Each row is one of 12 point defects in crystals that contain antimony. The columns give the outward shift of the neighbours, defect formation energy and maximum shift of a host atom. These are calculated values, obtained with MACE-MPA-0+D3(BJ) in MACE 0.3.16.

```
crystal,crystal structure,defect,mean outward shift of neighbours (Å),defect formation energy (eV),max. shift of a host atom (Å)
BiSbTeSe2,R3m,"Bi-on-Sb antisite, cell of 35 atoms",0.06,-0.32,0.11
Bi2Sb2Te3Se3,C2/m,"Bi-on-Sb antisite, cell of 30 atoms",0.06,-0.27,0.11
Ta2NbSbO10,Cm,"O vacancy (site 1 of 8), cell of 27 atoms",-0.01,2.32,0.47
In2BiSb,R3m,"Sb-on-Bi antisite, +0.8% biaxial strain in the (0001) plane, cell of 28 atoms",-0.06,-0.30,0.07
Al5GaSb6,Pm,"Al-on-Sb antisite (site 6 of 6), cell of 24 atoms",-0.07,1.80,0.09
Al3In2Sb3P2,R3m,"In vacancy (next to 4 P), cell of 29 atoms",-0.13,3.26,0.17
Al2In2Sb3As,Pm,"Al-on-In antisite (site 4 of 4), cell of 32 atoms",-0.13,-0.14,0.14
Ga5Sb2As2P,R3m,"As-on-Sb antisite (site 1 of 2), cell of 30 atoms",-0.14,-0.58,0.15
Al2In2SbAs3,R3m,"Al-on-Sb antisite, cell of 32 atoms",-0.15,1.06,0.23
AlGa2In5Sb8,Amm2,"Ga-on-Sb antisite (next to 2 Ga and 2 In), cell of 32 atoms",-0.17,0.70,0.24
AlInSbP,R3m,"Al vacancy, cell of 27 atoms",-0.33,1.71,0.37
In5Sb2As3,R3m,"As vacancy (site 3 of 3), cell of 29 atoms",-0.49,1.54,1.33
```

3 crystals in the table contain bismuth. Their mean outward shift of the neighbours is 0.02 Å, against −0.18 Å for the rest. As a rule of thumb, a larger maximum shift of a host atom comes with a smaller outward shift of the neighbours in this table. Some crystals do not follow it. The trend does not hold for the O vacancy in Ta2NbSbO10 and the As-on-Sb antisite in Ga5Sb2As2P. Maximum shift of a host atom: 0.47 Å for the O vacancy in Ta2NbSbO10, 0.15 Å for the As-on-Sb antisite in Ga5Sb2As2P. Outward shift of the neighbours: −0.01 Å for the O vacancy in Ta2NbSbO10, −0.14 Å for the As-on-Sb antisite in Ga5Sb2As2P. So the O vacancy in Ta2NbSbO10 has the larger maximum shift of a host atom, but its outward shift of the neighbours is larger. Each defect is neutral. The reference for added or removed atoms is the pure element.